# Maximum zone-centre phonon frequency without LO shift and elastic constant C44 of crystals of two elements

This update covers 14 crystals of two elements, with the maximum zone-centre phonon frequency without LO shift and elastic constant C44 of each calculated with PBE+D3(BJ) in CP2K 2026.2.

| crystal | max. phonon at Γ, no LO shift (cm⁻¹) | C44 (GPa) |
|---|---|---|
| LaC2 (I4/mmm) | 1672.90 | 8.89 |
| Cu2O (Pn-3m) | 638.73 | 4.05 |
| Ge3C (P3m1) | 637.16 | 51.65 |
| AlP (zinc blende) | 445.09 | 63.87 |
| SiGe9 (I-4m2) | 385.69 | 60.66 |
| AlSb (zinc blende) | 320.40 | 38.36 |
| Sb2S3 (R-3m) | 292.20 | 32.07 |
| LuS (rock salt) | 286.40 | 21.86 |
| CdO (rock salt) | 249.91 | 44.95 |
| ZnSe (wurtzite) | 221.98 | 21.98 |
| ZnAu (CsCl type) | 158.99 | 59.67 |
| SnP (rock salt) | 135.60 | 30.96 |
| CdAu (CsCl type) | 126.64 | 53.48 |
| InPb2 (I4/mmm) | 82.66 | 9.53 |

AlP comes out on top for elastic constant C44 with 63.87 GPa, while Cu2O sits at the bottom with 4.05 GPa. Put side by side, the elastic constant C44 and maximum zone-centre phonon frequency without LO shift values show no clear pattern.